### Calculated effective electron mass and band gap of crystals of space group Pm

In this round I calculated effective electron mass and band gap for 15 crystals of space group Pm using CP2K with PBEsol, and I list the values here. Calculations of this kind do not show whether all of these crystals can be made, and some of them exist only on paper.

| crystal | electron mass (mₑ) | band gap (eV) |
|---|---|---|
| ZrHf2TiO8 | 3.06 | 3.055 |
| ZrHfSi2O8 | 1.50 | 4.586 |
| ZrHf2SiO8 | 1.12 | 3.821 |
| Ta3Al3N8 | 0.96 | 1.997 |
| HfSi5N8 | 0.87 | 2.810 |
| ZrSi2SnO8 | 0.70 | 2.978 |
| Ba2SrTi3O9 | 0.63 | 1.991 |
| WSnO5 | 0.55 | 0.435 |
| Zr3Si2GeN8 | 0.44 | 1.632 |
| ZrSiGeSnO8 | 0.31 | 1.444 |
| HfSn2N4 | 0.23 | 0.813 |
| Hg2Pb6Se5S3 | 0.19 | 0.622 |
| HfGeSn4N8 | 0.17 | 0.372 |
| ZnCd3Se2S2 | 0.08 | 0.717 |
| Ga6SbAsP4 | 0.07 | 0.366 |

The effective electron mass ranges from 0.07 mₑ for Ga6SbAsP4 to 3.06 mₑ for ZrHf2TiO8. Broadly, a crystal with a larger effective electron mass also has a larger band gap in these results. The trend fails for WSnO5 and HfSn2N4. WSnO5 leads in effective electron mass, 0.55 mₑ to 0.23 mₑ, and yet its band gap of 0.435 eV is smaller than the 0.813 eV of HfSn2N4. I see a further case with Ta3Al3N8 and ZrSi2SnO8: Ta3Al3N8 has the larger effective electron mass (0.96 mₑ, compared with 0.70 mₑ for ZrSi2SnO8), but its band gap is smaller, at 1.997 eV against 2.978 eV.